Calculated density of states near the Fermi level, product of resistivity and mean free path and Drude plasma energy of crystals that contain copper

The calculations cover 8 crystals that contain copper. They were run with r2SCAN in the unnamed plane-wave code. The table collects the resulting density of states near the Fermi level, product of resistivity and mean free path and Drude plasma energy. The atomic positions and cells had already been relaxed with PBEsol.

```
crystal      structure  DOS within 0.2 eV of the Fermi level (states/eV per atom)  resistivity × mean free path (×10⁻¹⁶ Ω m²)  Drude plasma energy (eV)
AlCu3            Fm-3m                                                        0.3                                        7.10                       9.3
CuAu            P4/mmm                                                        0.3                                        7.90                       8.8
InCuAu    half-Heusler                                                        0.4                                        8.42                       8.4
AlNiCu2          F-43m                                                        0.4                                        6.69                       8.0
YCu5            P6/mmm                                                        0.5                                        9.67                       6.0
NbCu          I4_1/amd                                                        1.0                                        8.27                       5.0
TiAlCu            I4mm                                                        0.6                                       12.50                       4.0
CoCuAgMo         F-43m                                                        0.6                                       13.79                       3.4
```

The Drude plasma energy and the density of states near the Fermi level tend to move in opposite directions. A higher Drude plasma energy mostly comes with a lower density of states near the Fermi level. One exception is NbCu against CoCuAgMo. NbCu has the higher Drude plasma energy (5.0 eV against 3.4 eV). Yet its density of states near the Fermi level is higher: 1.0 states/eV per atom against 0.6 states/eV per atom.